The data cover 7 point defects in crystals that contain silicon. Their density of states near the Fermi level and distance to the site's neighbours were computed in GPAW at the PBEsol level.

\begin{tabular}{lrrrr}
\hline
crystal & crystal structure & defect & DOS within 0.4 eV of the Fermi level (states/eV per atom) & mean distance to neighbours (Å) \\
\hline
SiPb3C2 & – & B-doped, sheet, cell of 24 atoms & 0.300 & 2.3565 \\
SiGe7 & R3 & As-doped, cell of 32 atoms & 0.243 & 2.4983 \\
RuSi & CsCl type & As-doped, cell of 32 atoms & 0.195 & 2.5541 \\
Si2GeC & P3m1 & 12.5\% B & 0.159 & 2.0467 \\
SiGe2Sn & P3m1 & Bi-doped, cell of 36 atoms & 0.146 & 2.6883 \\
WSi2 & I4/mmm & 5.56\% Sn, +2\% biaxial strain in the (001) plane & 0.139 & 2.7106 \\
Si4GeC3 & P-43m & 16.7\% H & 0.129 & 2.2165 \\
\hline
\end{tabular}

WSi2 with 5.56% Sn has the largest distance to the site's neighbours, with 2.7106 Å. Si2GeC with 12.5% B has the smallest, with 2.0467 Å. These data show no clear dependence of the distance to the site's neighbours on the density of states near the Fermi level.